I calculated the defect formation energy and density of states near the Fermi level of 10 point defects in crystals that contain tantalum with PBEsol, using Quantum ESPRESSO, and the table lists the results.

| crystal | crystal structure | defect | defect formation energy (eV) | DOS within 0.4 eV of the Fermi level (states/eV per atom) |
|---|---|---|---|---|
| Ta3V | P2/m | V-on-Ta antisite (14-fold site), −0.8% biaxial strain in the (001) plane, cell of 32 atoms | -0.2 | 1.40 |
| Ti2TaNbC4 | R3m | Ta-on-Nb antisite, cell of 32 atoms | -0.2 | 0.29 |
| Hf2TaC3 | P-3m1 | C vacancy (next to 3 Hf and 3 Ta), cell of 23 atoms | 1.3 | 0.24 |
| Ta2AlC | P6_3/mmc | Al vacancy, cell of 31 atoms | 3.3 | 0.39 |
| TaNbVN3 | P-6 | Nb vacancy, cell of 35 atoms | 4.6 | 0.27 |
| HfTaC2 | R-3m | Ta-on-Hf antisite, cell of 28 atoms | 0.8 | 0.27 |
| Ti3TaSi4 | Pmmm | Ta-on-Ti antisite (site 2 of 3), cell of 32 atoms | 0.6 | 0.58 |
| ZrTaC2 | R-3m | Zr-on-Ta antisite, cell of 28 atoms | -0.4 | 0.27 |
| TaS2 | – | S-on-Ta antisite, sheet, cell of 36 atoms | 0.9 | 0.49 |
| Ti3TaAl8 | Cm | Al vacancy (site 1 of 5), cell of 23 atoms | 1.9 | 0.52 |

The defect formation energy ranges from -0.4 eV for the Zr-on-Ta antisite in ZrTaC2 to 4.6 eV for the Nb vacancy in TaNbVN3. Between density of states near the Fermi level and defect formation energy there is no evident link in these data.